## Crystals that contain potassium, calculated density of states near the Fermi level and degree of spin polarisation near the Fermi level

6 crystals that contain potassium. Columns: density of states near the Fermi level and degree of spin polarisation near the Fermi level. Values calculated with WC, run in FLEUR. Input structures: relaxed with PBEsol. The mean atomic mass needs no calculation and is given from the formula.

| crystal | DOS within 0.2 eV of the Fermi level (states/eV per atom) | mean atomic mass (u) | degree of spin polarisation (%) |
|---|---|---|---|
| KNdTe2 (R-3m) | 4.0 | 109.63 | 100.00 |
| K2OsBr6 (Fm-3m) | 0.5 | 83.09 | 95.73 |
| KTiSe2 (R3m) | 0.5 | 61.23 | 39.10 |
| KLaRu2O6 (P4/mmm) | 0.7 | 47.61 | 7.66 |
| KCoF3 (cubic perovskite) | 0.9 | 31.01 | 99.84 |
| KFeF3 (cubic perovskite) | 0.8 | 30.39 | 100.00 |

Where the density of states near the Fermi level is higher, the degree of spin polarisation near the Fermi level is mostly higher too. Counterexample: density of states near the Fermi level of KLaRu2O6 is higher than that of K2OsBr6 (0.7 states/eV per atom, 0.5 states/eV per atom), yet the degree of spin polarisation near the Fermi level of KLaRu2O6 is lower (7.66 %, 95.73 %).